A comparison of lattice parameter a, formation energy and density across crystals of space group P3m1 that contain chlorine

The table below lists the lattice parameter a, formation energy and density of 7 crystals of space group P3m1 that contain chlorine, as calculated with MACE-MPA-0+D3(BJ) in MACE 0.3.16.

```
crystal   a (Å)  formation energy (eV/atom)  density (g/cm³)
Li4I3Cl  4.4151                      -1.552             3.28
Mg2AsCl  4.0182                      -1.093             2.90
In4I3Cl  4.3069                      -0.657             4.85
Zn2PCl   3.9642                      -0.466             3.68
Ag4I3Cl  4.4011                      -0.437             5.94
CuSbPCl  3.6133                      -0.222             5.32
CuAsPCl  3.5105                      -0.208             4.66
```

At the extremes of the table are Li4I3Cl, whose lattice parameter a of 4.4151 Å is the largest lattice parameter a listed, and CuAsPCl, whose lattice parameter a of 3.5105 Å is the smallest lattice parameter a. The lattice parameter a and the formation energy move in opposite directions in most cases, though not in every pair of crystals. Ag4I3Cl departs from this tendency. Its lattice parameter a is larger than that of Mg2AsCl (4.4011 Å against 4.0182 Å), yet its formation energy is higher (-0.437 eV/atom against -1.093 eV/atom). With a lattice parameter a of 4.4151 Å, Li4I3Cl closely matches Ag4I3Cl (4.4011 Å), but the formation energy of Li4I3Cl, -1.552 eV/atom, is clearly distinct from the -0.437 eV/atom of Ag4I3Cl.